Table: formation energy, net spin moment per atom and volume per atom of crystals that contain oxygen

This entry records the formation energy, net spin moment per atom and volume per atom of 8 crystals that contain oxygen. The values came from PBE+U calculations run in VASP. The mean atomic mass in the table was not calculated in these runs. It follows from the formula.

```json
[
  {"crystal": "CrCo2ReO6", "structure": "R3", "formation energy (eV/atom)": -1.733, "mean atomic mass (u)": 45, "net moment per atom (μB)": 0.10, "volume per atom (Å³)": 10.66},
  {"crystal": "Ca2VRuO6", "structure": "P2_1/c", "formation energy (eV/atom)": -2.596, "mean atomic mass (u)": 33, "net moment per atom (μB)": 0.30, "volume per atom (Å³)": 11.41},
  {"crystal": "V2Zn2SiO7", "structure": "P-42_1m", "formation energy (eV/atom)": -2.231, "mean atomic mass (u)": 31, "net moment per atom (μB)": 0.00, "volume per atom (Å³)": 13.30},
  {"crystal": "Ca2Cr2SiO7", "structure": "P-42_1m", "formation energy (eV/atom)": -2.746, "mean atomic mass (u)": 27, "net moment per atom (μB)": 0.50, "volume per atom (Å³)": 13.53},
  {"crystal": "NiAg2PtO4", "structure": "Pc", "formation energy (eV/atom)": -0.489, "mean atomic mass (u)": 67, "net moment per atom (μB)": 0.00, "volume per atom (Å³)": 13.58},
  {"crystal": "Ba2VInO6", "structure": "P-3m1", "formation energy (eV/atom)": -2.665, "mean atomic mass (u)": 54, "net moment per atom (μB)": 0.00, "volume per atom (Å³)": 14.35},
  {"crystal": "CoGe2Pb2O7", "structure": "P-42_1m", "formation energy (eV/atom)": -1.822, "mean atomic mass (u)": 61, "net moment per atom (μB)": 0.00, "volume per atom (Å³)": 15.87},
  {"crystal": "K3Na3NiO4", "structure": "P6_3mc", "formation energy (eV/atom)": -1.321, "mean atomic mass (u)": 28, "net moment per atom (μB)": 0.18, "volume per atom (Å³)": 16.80}
]
```

In most cases, a crystal with a higher mean atomic mass showed a smaller net spin moment per atom. Against this tendency, the net spin moment per atom of CrCo2ReO6 (0.10 μB) was larger than that of V2Zn2SiO7 (0.00 μB), even though CrCo2ReO6 had the higher mean atomic mass (45 u against 31 u).